# A survey of crystals of three elements: computed effective electron mass and minimum optical phonon frequency

For 11 crystals of three elements, the effective electron mass and minimum optical phonon frequency listed in the table are results of calculations carried out with SIESTA at the LDA level.

\begin{tabular}{lrr}
\hline
crystal & electron mass (mₑ) & min. optical phonon at Γ (cm⁻¹) \\
\hline
Ca2PI (P3m1) & 0.704 & 65.66 \\
LiTlI2 (P4/mmm) & 0.461 & -83.75 \\
NaLiBr2 (P4/mmm) & 0.315 & 60.01 \\
MgHfF6 (R-3) & 0.538 & -52.49 \\
Cd3Br4F2 (I4/mmm) & 0.245 & -50.74 \\
SnSiO4 (Cmmm) & 0.274 & 98.23 \\
TaAu3S4 (P-43m) & 0.255 & 29.25 \\
NbCu3S4 (P-43m) & 1.214 & 89.31 \\
ZnSiN2 (P3m1) & 0.287 & 162.40 \\
Ba2ZnN2 (I4/mmm) & 0.930 & 74.22 \\
MgZnSe2 (Pmc2\_1) & 0.142 & 47.08 \\
\hline
\end{tabular}

The largest effective electron mass in the set belongs to NbCu3S4 (1.214 mₑ), and the smallest to MgZnSe2 (0.142 mₑ). Within this table, the effective electron mass and the minimum optical phonon frequency show no clear relation to each other.

In the table of phonon frequencies, negative values denote imaginary frequencies, and their presence indicates that the structure is not stable in this form.